The table lists lattice parameter a and density for 8 crystals with the fluorite structure, calculated with revPBE in SIESTA. The mean atomic mass depends only on the formula of a crystal and is therefore not part of the calculated results.

| crystal | mean atomic mass (u) | a (Å) | density (g/cm³) |
|---|---|---|---|
| RuSi2 | 52.4 | 5.7269 | 5.6 |
| NiSi2 | 38.3 | 5.4760 | 4.6 |
| HfO2 | 70.2 | 5.1176 | 10.4 |
| SiO2 | 20.0 | 4.6189 | 4.0 |
| MoSi2 | 50.7 | 5.8836 | 5.0 |
| CoSi2 | 38.4 | 5.3900 | 4.9 |
| TiO2 | 26.6 | 4.8647 | 4.6 |
| IrSn2 | 143.2 | 6.4657 | 10.6 |

The lattice parameter a ranges from 4.6189 Å for SiO2 to 6.4657 Å for IrSn2. There is a general tendency for a larger lattice parameter a to go with a higher mean atomic mass. The comparison of NiSi2 with HfO2 runs against the tendency: the lattice parameter a of NiSi2 is larger (5.4760 Å against 5.1176 Å), whereas its mean atomic mass is lower (38.3 u against 70.2 u).